### Results for crystals of three elements: mean nearest-neighbour distance and formation energy

I ran PBEsol calculations in GPAW 26.7.0 for 13 crystals of three elements, and the table gives the resulting mean nearest-neighbour distance and formation energy. The mean atomic mass did not need a calculation and simply followed from the chemical formula.

| crystal | structure | mean nearest-neighbour distance (Å) | formation energy (eV/atom) | mean atomic mass (u) |
|---|---|---|---|---|
| YTiO3 | cubic perovskite | 2.0815 | -3.064 | 36.95 |
| Ti3Be2Ga | P-3m1 | 2.5525 | -0.218 | 38.56 |
| AlFe2Si | Heusler | 2.4131 | -0.527 | 41.69 |
| MgSnN2 | R3m | 2.0434 | -0.316 | 42.76 |
| NbMnC2 | Amm2 | 1.8576 | 0.360 | 42.97 |
| Ti2AlCu | Pmmm | 2.6088 | -0.238 | 46.57 |
| Si8GeSn3 | Cm | 2.4216 | 0.122 | 54.45 |
| Ge2SeS | P4/mmm | 2.7256 | -0.259 | 64.07 |
| SiGe5Sn2 | P3m1 | 2.5178 | 0.074 | 78.58 |
| Sr4GeBr4 | P-43m | 3.0558 | -1.509 | 82.53 |
| AlInTe2 | I4/mcm | 2.8190 | -0.336 | 99.25 |
| PbSb2Te4 | I-4m2 | 3.0267 | -0.065 | 137.30 |
| Hf3Ta2Si | P6_3/mmc | 2.5768 | 0.054 | 154.24 |

Crystals with a larger mean nearest-neighbour distance mostly had a higher mean atomic mass as well. One exception was Ti3Be2Ga: its mean nearest-neighbour distance was larger than that of NbMnC2 (2.5525 Å against 1.8576 Å), yet its mean atomic mass was lower (38.56 u against 42.97 u). Of all the crystals in the table, Sr4GeBr4 came out with the largest mean nearest-neighbour distance, 3.0558 Å, while NbMnC2 came out with the smallest mean nearest-neighbour distance, 1.8576 Å.